We ran SevenNet-0+D3(BJ) calculations in SevenNet on 7 crystals of two elements, and the table shows the resulting volume per atom, maximum zone-centre phonon frequency without LO shift and elastic constant C11.

```
crystal	structure	volume per atom (Å³)	max. phonon at Γ, no LO shift (cm⁻¹)	C11 (GPa)
Cu2O	Pn-3m	12.6	615	120.0
HfSe2	CdI2 type	24.1	204	99.8
ZrSe2	CdI2 type	24.2	246	90.7
Sb2Se3	R-3m	26.3	188	62.1
CdSe	wurtzite	28.8	181	66.5
InSe	R3m	29.8	235	58.7
InSe	P6_3/mmc	29.8	236	60.3
```

The elastic constant C11 ranges from 58.7 GPa for InSe (R3m) up to 120.0 GPa for Cu2O. The volume per atom and the elastic constant C11 broadly move in opposite directions here, with a larger volume per atom typically paired with a lower elastic constant C11. CdSe and Sb2Se3 break the pattern: CdSe has the larger volume per atom of the two (28.8 Å³ versus 26.3 Å³), and still its elastic constant C11 (66.5 GPa) is higher than that of Sb2Se3 (62.1 GPa).